### Calculated density and mean nearest-neighbour distance of crystals that contain selenium

The table lists the density and mean nearest-neighbour distance of 6 crystals that contain selenium. All values were calculated with PBE in SIESTA 5.4.2.

```json
[
  {"crystal": "MnSe", "structure": "rock salt", "density (g/cm³)": 5.449, "mean nearest-neighbour distance (Å)": 2.73},
  {"crystal": "CdPbSeS", "structure": "P6_3mc", "density (g/cm³)": 5.934, "mean nearest-neighbour distance (Å)": 2.71},
  {"crystal": "HfSnSe4", "structure": "Cmmm", "density (g/cm³)": 6.064, "mean nearest-neighbour distance (Å)": 2.68},
  {"crystal": "ZrTiSe4", "structure": "P-4m2", "density (g/cm³)": 5.435, "mean nearest-neighbour distance (Å)": 2.65},
  {"crystal": "ZrTi3Se8", "structure": "Cmmm", "density (g/cm³)": 4.985, "mean nearest-neighbour distance (Å)": 2.53},
  {"crystal": "Na2SeO", "structure": "P-6m2", "density (g/cm³)": 2.950, "mean nearest-neighbour distance (Å)": 2.41}
]
```

HfSnSe4 has the highest density, 6.064 g/cm³. Na2SeO has the lowest density, 2.950 g/cm³. In most cases, a larger mean nearest-neighbour distance goes with a higher density. MnSe and HfSnSe4 go against this trend. The mean nearest-neighbour distance of MnSe is larger (2.73 Å against 2.68 Å). Yet its density is lower: 5.449 g/cm³ against 6.064 g/cm³.